Point defects in crystals that contain silicon: computed maximum atomic spin moment and maximum gap near the Fermi level

Below are the maximum atomic spin moment and maximum gap near the Fermi level of 11 point defects in crystals that contain silicon. These were computed, not measured. We used PBE+D3 as run in CP2K. We did not relax the structures here. That had been done earlier with r2SCAN.

```
crystal,crystal structure,defect,max. spin moment of an atom (μB),max. gap near the Fermi level (eV)
Si5C3,P-43m,"C interstitial, cell of 33 atoms",0.69,0.20
Si2GeN4,Imma,"C-doped, cell of 28 atoms",0.54,0.86
SiGe5N8,I-4,6.25% O,0.71,0.93
Mg2SiSnN4,Pc,"N vacancy (site 1 of 4), cell of 31 atoms",0.36,1.28
SiGe2SnO8,P2,"Ge vacancy (site 2 of 2), cell of 23 atoms",0.74,1.48
Si3Ge2SnN8,C2,"In-doped, cell of 28 atoms",0.53,1.74
SiGe3O8,C2,"Ge vacancy (site 2 of 2), cell of 23 atoms",0.94,1.74
ZnCdSiGeO6,R3,"Al-doped, cell of 40 atoms",0.10,2.45
Si5GeN8,Pm,"C-doped, cell of 28 atoms",0.80,2.80
K2SiF6,Fm-3m,"F vacancy, cell of 35 atoms",0.75,4.80
SiO2,P3_221,"Al-doped, cell of 27 atoms",0.22,5.57
```

The Ge vacancy in SiGe3O8 had the largest maximum atomic spin moment in the table, 0.94 μB. Al-doped ZnCdSiGeO6 had the smallest, 0.10 μB. No clear pattern connected maximum gap near the Fermi level with maximum atomic spin moment among these crystals.